The table holds density of states near the Fermi level, maximum shift of a host atom and outward shift of the neighbours for 9 point defects in crystals that contain carbon. The values come from r2SCAN calculations run in the unnamed code.

```
crystal     crystal structure                                                    defect  DOS within 0.4 eV of the Fermi level (states/eV per atom)  max. shift of a host atom (Å)  mean outward shift of neighbours (Å)
Si2GeSnC2                P3m1                Ge vacancy (site 2 of 2), cell of 47 atoms                                                      0.076                            1.9                                  -0.5
Si3Ge4C                   R3m                        Si-on-C antisite, cell of 32 atoms                                                      0.092                            0.3                                   0.3
Si3GeSn2C4               P3m1       C vacancy (next to 3 Si and 1 Sn), cell of 39 atoms                                                      0.122                            0.4                                   0.0
Si5Ge3C2                   Cm                Ge vacancy (site 2 of 3), cell of 29 atoms                                                      0.137                            0.5                                  -0.3
Si2Pb3C                 I-4m2                              Si vacancy, cell of 29 atoms                                                      0.248                            0.4                                  -0.3
Nb2WSi3C6                P3m1                Si vacancy (site 1 of 3), cell of 47 atoms                                                      0.297                            0.3                                   0.2
TaNb2VC3                  R3m                Nb vacancy (3-fold site), cell of 27 atoms                                                      0.440                            0.1                                   0.0
Ta2WMoC4                 Amm2  C vacancy (next to 2 Mo, 3 Ta and 1 W), cell of 23 atoms                                                      0.455                            0.0                                   0.0
Ti3WC2                   Ima2                Ti vacancy (site 2 of 2), cell of 23 atoms                                                      0.539                            0.1                                   0.0
```

The tendency is clear but not strict: a larger maximum shift of a host atom usually means a lower density of states near the Fermi level. An exception: the Ge vacancy in Si5Ge3C2, with maximum shift of a host atom 0.5 Å, has a density of states near the Fermi level of 0.137 states/eV per atom, while the Si-on-C antisite in Si3Ge4C, with maximum shift of a host atom 0.3 Å, has 0.092 states/eV per atom. So the Ge vacancy in Si5Ge3C2 has the larger maximum shift of a host atom, but its density of states near the Fermi level is higher. Of all entries, the Ti vacancy in Ti3WC2 has the highest density of states near the Fermi level, at 0.539 states/eV per atom, and the Ge vacancy in Si2GeSnC2 the lowest, at 0.076 states/eV per atom.